### Computed lattice parameter a and bulk modulus: crystals of space group P3m1 that contain platinum

The lattice parameter a and bulk modulus of 8 crystals of space group P3m1 that contain platinum in this table come from r2SCAN calculations in the unnamed plane-wave code.

```
crystal,a (Å),bulk modulus (GPa)
Pt2RhIr,2.74,291.5
CuPtIrRu,2.71,267.0
AgPt2Ru,2.75,218.9
AlCuPt2,2.78,196.9
AlCuPt,2.82,166.9
Al2CuPt,2.84,139.5
Al3CuPt,4.20,137.5
TiAl2Pt,2.89,136.2
```

Of all crystals here, Pt2RhIr has the highest bulk modulus and TiAl2Pt the lowest. The bulk modulus and the lattice parameter a tend to move in opposite directions: a higher bulk modulus mostly comes with a smaller lattice parameter a.

An exception: Pt2RhIr has a higher bulk modulus than CuPtIrRu (291.5 GPa against 267.0 GPa), while its lattice parameter a is larger (2.74 Å against 2.71 Å). The 5 crystals that contain aluminium have a mean bulk modulus of 155.4 GPa, the others one of 259.1 GPa.